For each of 9 crystals that contain oxygen, band gap and effective hole mass are given. These were obtained with PBE+U, run in SIESTA. The geometries used here come from an earlier relaxation with PBE.

```
crystal            band gap (eV)  hole mass (mₑ)
Sr2CaTi2O7 (I4mm)           2.31             1.3
Sr2CaHf2O7 (I4mm)           3.55             1.4
Sr2CaZr2O7 (I4mm)           3.05             1.4
Mg2TiGeO6 (R3)              3.56             1.7
HfTi2GeO8 (Imm2)            1.71             1.9
LuYV2O8 (I-4)               2.79             2.1
Li2NbBiO6 (R-3)             1.16             2.3
HfSiN2O (P2_1)              3.52             2.6
MgTiO3 (C2/m)               3.78             2.9
```

The effective hole mass and the band gap appear unrelated here.